Computed band gap, volume per atom and bulk modulus for crystals that contain magnesium

Below: band gap, volume per atom and bulk modulus for 10 crystals that contain magnesium, as calculated with PBE in the unnamed code.

| crystal | structure | band gap (eV) | volume per atom (Å³) | bulk modulus (GPa) |
|---|---|---|---|---|
| La2MgIn9 | P-3m1 | 0.0 | 27.027 | 45.27 |
| Mg2ZnAg | Heusler | 0.0 | 18.288 | 56.78 |
| Li2MgAg | Pmmm | 0.0 | 18.071 | 31.35 |
| LiMgP | P-62m | 0.3 | 15.904 | 59.29 |
| Mg4SiSn3N8 | P3m1 | 0.0 | 13.502 | 121.05 |
| Sr2MgMoO6 | Fm-3m | 2.1 | 12.649 | 128.91 |
| MgZn3O4 | P3m1 | 1.2 | 12.294 | 125.03 |
| MgZn3O4 | P-43m | 1.3 | 12.275 | 125.13 |
| MgO | P6_3mc | 3.5 | 12.253 | 114.37 |
| Mg3CdO4 | P2/m | 1.8 | 10.743 | 140.31 |

A larger volume per atom tended to go with a smaller band gap in this table. One case ran the other way: Sr2MgMoO6, with the larger volume per atom (12.649 Å³ against 12.275 Å³ for MgZn3O4 (P-43m)), had a band gap of 2.1 eV, larger than the 1.3 eV of MgZn3O4 (P-43m). Averaged over the 5 crystals that contain oxygen, the band gap was 2.0 eV, against 0.1 eV for the rest. Similar volume per atom did not mean similar band gap here. For MgZn3O4 (P-43m) and MgO the volume per atom was 12.275 Å³ and 12.253 Å³, while the band gap was 1.3 eV and 3.5 eV.

The densities from PBE were likely slightly too low, since this method usually gives volumes slightly larger than measured.